Calculated lattice parameters a of crystals of space group P4/nmm that contain bismuth

This table holds calculated lattice parameters a for 10 crystals of space group P4/nmm that contain bismuth. The method was PBEsol, run in the unnamed plane-wave code. Unlike the other columns, the mean atomic mass is fixed by the formula. It was not calculated.

```
crystal  mean atomic mass (u)  a (Å)
Bi                      209.0  4.544
InBi                    161.9  4.896
Lu2BiN                  143.2  4.402
La2BiN                  125.2  4.771
LiMnBi2                 120.0  4.402
CaHgBiF                 117.2  4.365
In2BiN                  113.2  4.438
LaFeBiO                 104.9  3.984
CaCdBiF                  95.1  4.346
CaZnBiF                  83.4  4.192
```

The lattice parameter a tends to follow the mean atomic mass. It is mostly larger where the mean atomic mass is higher. Lu2BiN is an exception. Its mean atomic mass is higher than that of In2BiN, 143.2 u against 113.2 u. Yet its lattice parameter a is smaller, 4.402 Å against 4.438 Å. In lattice parameter a, InBi leads the table with 4.896 Å. LaFeBiO comes last with 3.984 Å.